This table covers 14 crystals of space group P-3m1. For each crystal it gives density and volume per atom, as calculated with MACE-MPA-0 in MACE.

```
crystal     density (g/cm³)  volume per atom (Å³)
Re2W                   19.7                  15.6
NiAuSn2                10.0                  20.4
Pb4Bi2O9                9.0                  17.1
Nb2CN                   7.9                  11.1
NaAuO2                  7.7                  13.6
Ba3Ta2ZnO9              7.6                  14.3
EuMg2Bi2                6.5                  31.5
EuZn2As2                6.5                  22.1
AlIn2Cu3O6              5.8                  13.0
SrMn2P2                 4.7                  18.3
SrCd2Si2                4.6                  26.4
Cs2PdC2                 4.4                  29.9
Li2MnO2                 3.5                   9.7
Si5C                    2.5                  17.0
```

The density does not follow the volume per atom in any clear way here. The density of a crystal follows from two quantities. These are the mean atomic mass and the volume per atom. Mass in u divided by volume in Å³, times 1.6605, gives the density in g/cm³. At 31.5 Å³, EuMg2Bi2 has the largest volume per atom in the table. At the other end stands Li2MnO2, with 9.7 Å³.